Values of elastic constant C44, elastic constant C12 and mean nearest-neighbour distance were calculated for 11 crystals with the half-Heusler structure using PBEsol in VASP 6.6.1 and are tabulated here.

| crystal | C44 (GPa) | C12 (GPa) | mean nearest-neighbour distance (Å) |
|---|---|---|---|
| NbRuSi | 67.2 | 171 | 2.54 |
| NbGaPt | 92.2 | 151 | 2.60 |
| TaAlPt | 101.0 | 147 | 2.60 |
| NbTlPt | 60.7 | 132 | 2.71 |
| TaRuBi | 51.5 | 130 | 2.70 |
| NbInPt | 72.8 | 130 | 2.68 |
| NbRhPb | 54.1 | 123 | 2.69 |
| ZrGaAu | 66.2 | 106 | 2.69 |
| MgNiAs | 42.5 | 74 | 2.48 |
| MgCuSb | 48.1 | 54 | 2.67 |
| LiGaSi | 56.8 | 34 | 2.53 |

The elastic constant C44 ranges from 42.5 GPa for MgNiAs to 101.0 GPa for TaAlPt. The elastic constant C44 mostly increases along with the elastic constant C12, with some exceptions. Compare TaRuBi and ZrGaAu: the elastic constant C12 is 130 GPa for TaRuBi and 106 GPa for ZrGaAu, so TaRuBi has the higher elastic constant C12. Its elastic constant C44 is nevertheless lower, at 51.5 GPa against 66.2 GPa.